This brief collects calculated values of volume per atom and density for 10 crystals of three elements. All calculations were done with PBEsol in VASP.

| crystal | volume per atom (Å³) | density (g/cm³) |
|---|---|---|
| Li2CeP2 (P4/nmm) | 16.5 | 4.348 |
| Sn4Se3S5 (Cm) | 24.4 | 4.951 |
| AlCoGe (P4_2/mmc) | 14.4 | 6.113 |
| SrCo2Ge2 (I4/mmm) | 16.9 | 6.880 |
| TiZn2Ge (P4/mmm) | 14.5 | 7.214 |
| Li2CuBi (Heusler) | 16.4 | 7.237 |
| Mo2AlC (P6_3/mmc) | 13.0 | 7.351 |
| Hf3GeO8 (Cm) | 13.0 | 7.836 |
| ZrHfO4 (P2_12_12_1) | 11.5 | 8.044 |
| Fe2NiW2 (Cmmm) | 12.3 | 14.528 |

Crystals with a larger volume per atom tend to have a lower density. One exception is Li2CuBi. Its volume per atom of 16.4 Å³ is larger than the 14.4 Å³ of AlCoGe, but its density, 7.237 g/cm³, is higher than that of AlCoGe, 6.113 g/cm³. Although Li2CuBi has more volume per atom than AlCoGe, it is denser. Its mean atomic mass, 71.6 u compared with 52.8 u, more than makes up for the extra room, since density is mass divided by volume per atom.